### Computed phonon-limited resistivity at 300 K and elastic constant C44 for selected crystals of space group P-3m1

We calculated the phonon-limited resistivity at 300 K and elastic constant C44 for 9 crystals of space group P-3m1 with PBEsol in the unnamed plane-wave code. The results are given in the table.

| crystal | resistivity from phonons at 300 K (μΩ cm) | C44 (GPa) |
|---|---|---|
| PdPtTe4 | 18.7 | 32 |
| AuRhSn2 | 11.5 | 54 |
| Ir3Si2 | 4.0 | 144 |
| NbAl2Ru3 | 17.4 | 111 |
| HfTi2CN2 | 16.3 | 205 |
| Lu3Sb2S | 34.0 | 70 |
| HfTa2C3 | 17.0 | 260 |
| CdAg2Au | 3.9 | 27 |
| AlCo2Ge2 | 11.7 | 61 |

The highest elastic constant C44 in the table belonged to HfTa2C3, at 260 GPa, while CdAg2Au had the lowest elastic constant C44, at 27 GPa. We found no clear connection between phonon-limited resistivity at 300 K and elastic constant C44 among these crystals.